**The net spin moments per atom of crystals that contain iron**

This table brings together 13 crystals that contain iron and reports their net spin moments per atom, which we compute with r2SCAN in the unnamed code. A prior relaxation with LDA supplies the crystal structures for these calculations. The mean atomic mass in the table follows from the formula and not from the calculations.

| crystal | structure | mean atomic mass (u) | net moment per atom (μB) |
|---|---|---|---|
| Fe2Ni5PdPt4 | Pmm2 | 108 | 0.996 |
| FeNi | CsCl type | 57 | 1.839 |
| NaFeO2 | R-3m | 28 | 1.250 |
| FeCo2Pt | C2/m | 92 | 1.714 |
| Fe2CoNi5Pt4 | Pmm2 | 104 | 1.155 |
| ZnFeTe2 | R3m | 94 | 0.936 |
| Fe3CoNi8 | P2/m | 58 | 1.357 |
| FeIr | R-3m | 124 | 0.000 |
| MnFe5Se6 | P-3m1 | 67 | 0.786 |
| V4FeCuO12 | P-1 | 29 | 0.278 |
| Fe3CoPt8 | P2/m | 149 | 1.284 |
| Fe3Ni3Se8 | C2/m | 70 | 0.274 |
| Fe3CoNiPt | P3m1 | 80 | 1.832 |

The net spin moment per atom ranges from 0.000 μB for FeIr to 1.839 μB for FeNi. Across the table, the mean atomic mass and the net spin moment per atom appear unrelated. Averaged over the 5 crystals that contain cobalt, the net spin moment per atom comes to 1.468 μB, compared with 0.795 μB for the rest.

The calculations say nothing about whether each of these crystals can be made, and some remain purely on paper.